Computed mean nearest-neighbour distance, density and band gap for crystals of space group Cm

All entries in the table come from HSE06 calculations in the unnamed plane-wave code and give the mean nearest-neighbour distance, density and band gap of 11 crystals of space group Cm.

```
crystal     mean nearest-neighbour distance (Å)  density (g/cm³)  band gap (eV)
Zr3SnO8                                    2.00              5.0           5.54
Mg5CdSe6                                   2.58              3.7           3.17
MgCdS2                                     2.47              3.5           3.12
Mg4TeS3                                    2.49              2.7           2.80
MgHgS2                                     2.48              5.0           2.04
ZnCd3Hg2O6                                 2.10              8.6           1.47
MgInAgSe3                                  2.58              4.8           1.19
AlGaW2S8                                   2.31              5.2           0.55
Sr2LiPt                                    2.89              4.7           0.00
TiW2CN2                                    2.14             12.8           0.00
TaW2CN2                                    2.17             15.8           0.00
```

The largest mean nearest-neighbour distance in the table belongs to Sr2LiPt (2.89 Å), the smallest mean nearest-neighbour distance to Zr3SnO8 (2.00 Å). Crystals with a higher density tend to have a smaller mean nearest-neighbour distance. Compared with MgCdS2, MgInAgSe3 has a higher density (4.8 g/cm³ versus 3.5 g/cm³) and yet a larger mean nearest-neighbour distance (2.58 Å versus 2.47 Å).